Calculated effective hole mass, density and volume per atom of crystals of space group Amm2

Calculations with PBE in VASP 6.6.1 give the effective hole mass, density and volume per atom of 7 crystals of space group Amm2, collected in the table. Calculated densities are expected to be slightly low, since PBE typically overestimates volumes a little.

```
crystal       hole mass (mₑ)  density (g/cm³)  volume per atom (Å³)
RbHf2AlS5O              0.88             4.62                23.224
NaLaHf2O6               1.45             7.33                13.929
Ba3ZrTiSnO9             1.36             6.28                14.335
Cs2Pb2Br3Cl3            0.27             4.36                39.114
GeSnO3                  1.77             5.72                13.897
NaLuTi2O6               1.55             5.46                11.841
Al3GaSbAs2P             0.16             3.86                24.384
```

Crystals with a larger volume per atom tend to have a smaller effective hole mass. Compared with Al3GaSbAs2P, Cs2Pb2Br3Cl3 has a larger volume per atom, 39.114 Å³ against 24.384 Å³, and nevertheless a larger effective hole mass, 0.27 mₑ against 0.16 mₑ. With 39.114 Å³, Cs2Pb2Br3Cl3 shows the largest volume per atom. NaLuTi2O6 shows the smallest, with 11.841 Å³.